### Crystals that contain niobium, density of states near the Fermi level, Drude plasma energy and volume per atom

The table below lists density of states near the Fermi level, Drude plasma energy and volume per atom for 8 crystals that contain niobium, all calculated with r2SCAN in the unnamed code.

```
crystal    structure  DOS within 0.2 eV of the Fermi level (states/eV per atom)  Drude plasma energy (eV)  volume per atom (Å³)
NbGa3         I4/mmm                                                       0.14                      2.14                 15.67
NbAs         WC type                                                       0.19                      1.97                 17.60
TaNbC           P3m1                                                       0.25                      3.37                 13.96
Ti2NbC3        P-3m1                                                       0.26                      5.05                 10.52
Hf2TiNbN2       Amm2                                                       0.41                      3.79                 14.14
NbVSi           P3m1                                                       0.53                      5.03                 16.00
NbMo            Cmme                                                       0.64                      7.46                 16.72
NbRu            Cmmm                                                       0.97                      6.10                 15.77
```

NbRu comes out with the highest density of states near the Fermi level, 0.97 states/eV per atom. The lowest density of states near the Fermi level belongs to NbGa3, at 0.14 states/eV per atom. Roughly speaking, density of states near the Fermi level follows Drude plasma energy: a higher Drude plasma energy mostly goes with a higher density of states near the Fermi level. NbGa3 and NbAs don't fit this. The Drude plasma energy of NbGa3 is higher (2.14 eV vs. 1.97 eV), but its density of states near the Fermi level of 0.14 states/eV per atom is lower than the 0.19 states/eV per atom of NbAs.